Below are 8 crystals with the bcc structure with their density of states near the Fermi level, density and mean nearest-neighbour distance. The values come from calculations with r2SCAN, run in GPAW 26.7.0.

| crystal | DOS within 0.2 eV of the Fermi level (states/eV per atom) | density (g/cm³) | mean nearest-neighbour distance (Å) |
|---|---|---|---|
| Cd | 0.4 | 8.55 | 3.05 |
| As | 0.5 | 6.66 | 2.90 |
| Ag | 0.3 | 10.23 | 2.83 |
| Au | 0.3 | 18.33 | 2.85 |
| Pd | 1.2 | 11.64 | 2.70 |
| Bi | 0.6 | 11.10 | 3.44 |
| Mn | 1.9 | 8.35 | 2.42 |
| Pb | 0.6 | 11.15 | 3.42 |

In this table, the mean nearest-neighbour distance does not clearly track the density of states near the Fermi level. The mean nearest-neighbour distance is largest for Bi (3.44 Å) and smallest for Mn (2.42 Å).